The 9 films with (10-10) faces in this table are compared by surface energy, mean nearest-neighbour distance and work function. The calculations used r2SCAN and were run in VASP.

```
crystal,crystal structure,film,surface energy (J/m²),mean nearest-neighbour distance (Å),work function (eV)
Sr(10-10),hcp,7.2 Å,0.378,4.15,2.562
BaMg2(10-10),P6_3/mmc,11.4 Å,0.483,3.31,2.322
Na3P(10-10),P6_3/mmc,8.5 Å,0.856,2.69,3.019
YOs2(10-10),P6_3/mmc,9.1 Å,2.268,2.66,3.124
NbW2(10-10),CdI2 type,7.8 Å,3.551,2.60,4.289
TiPdGe(10-10),P-62m,7.6 Å,1.709,2.55,4.321
Zr2TaC3(10-10),P-3m1,11.2 Å,3.484,2.19,3.568
HfTi2CN2(10-10),P-3m1,5.4 Å,3.118,1.97,4.075
ZrTi2N3(10-10),P-3m1,5.3 Å,2.745,1.95,4.094
```

The surface energy ranges from 0.378 J/m² for Sr(10-10) to 3.551 J/m² for NbW2(10-10). As a rule, a higher surface energy goes with a smaller mean nearest-neighbour distance, though not in every case. Compare NbW2(10-10) (surface energy 3.551 J/m², mean nearest-neighbour distance 2.60 Å) with ZrTi2N3(10-10) (surface energy 2.745 J/m², mean nearest-neighbour distance 1.95 Å). The surface energy is higher for NbW2(10-10), but the mean nearest-neighbour distance is larger, contrary to the tendency.